# Calculated band gaps of crystals that contain oxygen

We calculate the band gaps of 18 crystals that contain oxygen with r2SCAN, using VASP, and collect the results in the table below. The crystal structures used here are relaxed beforehand with PBE. The column for mean atomic mass comes from the formula alone.

| crystal | structure | band gap (eV) | mean atomic mass (u) |
|---|---|---|---|
| Ba2HfVO6 | P4/mmm | 0.00 | 60.0 |
| LaTiAl2O6 | P4/mmm | 0.00 | 33.7 |
| Zn3Hg2O5 | R3m | 0.00 | 67.7 |
| Ba3Ti2NbO9 | P-3m1 | 0.00 | 49.6 |
| TiNbO4 | P2_1 | 0.00 | 34.1 |
| ReMoN2O2 | Pc | 0.00 | 57.0 |
| MoTeO6 | Pmm2 | 0.00 | 39.9 |
| NaInH2O2 | C2 | 0.00 | 28.6 |
| Sr6SiGeO2 | Pmma | 0.49 | 65.8 |
| Ba2TaInO6 | P4/mmm | 1.08 | 66.6 |
| SnO2 | I4/m | 2.19 | 50.2 |
| Zn2SiSnO6 | R3 | 2.43 | 37.4 |
| YNbSi2O8 | I-4m2 | 2.98 | 30.5 |
| NaSbO3 | R-3 | 3.20 | 38.5 |
| Mg2As2O7 | C2/m | 3.70 | 28.2 |
| LaYO3 | P2_1/m | 4.41 | 55.2 |
| Y2O3 | P-3m1 | 4.67 | 45.2 |
| Hf2SiGeO8 | P-4m2 | 5.13 | 48.8 |

NaInH2O2 and Mg2As2O7 show that a similar mean atomic mass (28.6 u and 28.2 u) can go with clearly different band gaps (0.00 eV and 3.70 eV). In this table, mean atomic mass and band gap show no clear relation. On average, the band gap comes to 4.02 eV for the 3 crystals that contain yttrium and to 1.21 eV for the rest.

Calculations of this kind do not show whether all of these crystals can be made, and some of them exist only on paper.